This table contains calculated band gap and density for 7 crystals of space group P-3m1 that contain sulfur. Method: rev-vdW-DF2. Code: CP2K.

| crystal | band gap (eV) | density (g/cm³) |
|---|---|---|
| ZrW2S6 | 0.0 | 6.33 |
| HfWS4 | 0.0 | 6.86 |
| ReWS4 | 0.0 | 7.72 |
| PtGe2Se2S4 | 0.0 | 5.63 |
| CdPb2SeS2 | 0.6 | 7.16 |
| HfSn3S8 | 0.3 | 4.75 |
| Nb2SnS6 | 0.0 | 4.50 |

Within this set, the band gap gives no useful indication of the density. Within the table, the 3 crystals that contain tungsten show a mean density of 6.97 g/cm³, compared with 5.51 g/cm³ for those that do not.